## Degree of spin polarisation near the Fermi level, density of states near the Fermi level, lattice parameter b and lattice parameter c of crystals of space group P2/m

For 11 crystals of space group P2/m I computed the degree of spin polarisation near the Fermi level, density of states near the Fermi level, lattice parameter b and lattice parameter c with rev-vdW-DF2 in VASP, and the results are collected in the table below.

| crystal | degree of spin polarisation (%) | DOS within 0.2 eV of the Fermi level (states/eV per atom) | b (Å) | c (Å) |
|---|---|---|---|---|
| FeCuI4 | 29.6 | 1.0 | 3.8802 | 7.088 |
| TaCrTe4 | 5.9 | 0.4 | 3.7304 | 6.658 |
| VCrTe4 | 68.0 | 0.7 | 3.7206 | 6.565 |
| NbCrTe4 | 7.1 | 0.5 | 3.7160 | 6.635 |
| TaFeTe4 | 33.6 | 0.5 | 3.6799 | 6.740 |
| ZrCrSe4 | 61.0 | 0.4 | 3.6429 | 6.147 |
| ZrVSe4 | 71.1 | 0.5 | 3.5737 | 6.202 |
| VSnSe4 | 28.3 | 0.6 | 3.5694 | 6.728 |
| HfVTe2S2 | 59.0 | 0.6 | 3.5162 | 6.417 |
| NbFeSe4 | 47.3 | 0.5 | 3.4269 | 6.209 |
| VPtTe2S2 | 43.1 | 0.5 | 3.3766 | 6.595 |

Crystals with a larger lattice parameter c tend to have a lower degree of spin polarisation near the Fermi level, though the trend is not strict. The trend breaks for FeCuI4 relative to TaCrTe4, where a larger lattice parameter c (7.088 Å rather than 6.658 Å) comes with a degree of spin polarisation near the Fermi level that is higher, namely 29.6 % rather than 5.9 %. Of all the entries, ZrVSe4 shows the highest degree of spin polarisation near the Fermi level (71.1 %) and TaCrTe4 the lowest (5.9 %).